Table of minimum direct gaps, crystals of three elements

Calculations with LDA in CP2K 2026.2 gave the minimum direct gaps shown here. The set covers 7 crystals of three elements. The column of mean atomic mass needs no calculation. The formula fixes it.

```
crystal       structure  mean atomic mass (u)  minimum direct gap (eV)
Ga3In5Se8          P3m1                    88                      0.2
In5BN6             P31m                    56                      0.3
AlIn3N4            P3m1                    53                      0.3
ScIn5N6            P31m                    59                      0.8
YNiBi      half-Heusler                   119                      1.2
La2MgS4          spinel                    61                      1.3
Mg3ZnO4            P3m1                    25                      1.9
```

The minimum direct gap gives no useful guide to the mean atomic mass for these crystals. Mean minimum direct gap: 0.4 eV for the 4 crystals that contain indium, 1.5 eV for the others. Top of the range in minimum direct gap: Mg3ZnO4, 1.9 eV. Bottom: Ga3In5Se8, 0.2 eV.